What follows are the calculated formation energy and volume per atom of 6 crystals that contain vanadium. The method was PBEsol, and the program was GPAW 26.7.0.

| crystal | formation energy (eV/atom) | volume per atom (Å³) |
|---|---|---|
| V2AlCu (P3m1) | 0.0500 | 13.3 |
| NbVC2 (P-6) | 0.0077 | 11.0 |
| V2Cu3Ir3 (P-4m2) | -0.1193 | 12.8 |
| ScTaV2Re2 (Imm2) | -0.2750 | 15.8 |
| Li2NbVSe6 (P4/m) | -0.6403 | 21.0 |
| Li3VS4 (P-43m) | -1.0844 | 26.0 |

Li3VS4 has the largest volume per atom in the table. The smallest belongs to NbVC2. As a rule, the volume per atom is smaller where the formation energy is higher. Compare V2AlCu with NbVC2. The formation energy is 0.0500 eV/atom for V2AlCu and 0.0077 eV/atom for NbVC2. The volume per atom is 13.3 Å³ for V2AlCu and 11.0 Å³ for NbVC2. So V2AlCu has the higher formation energy but the larger volume per atom.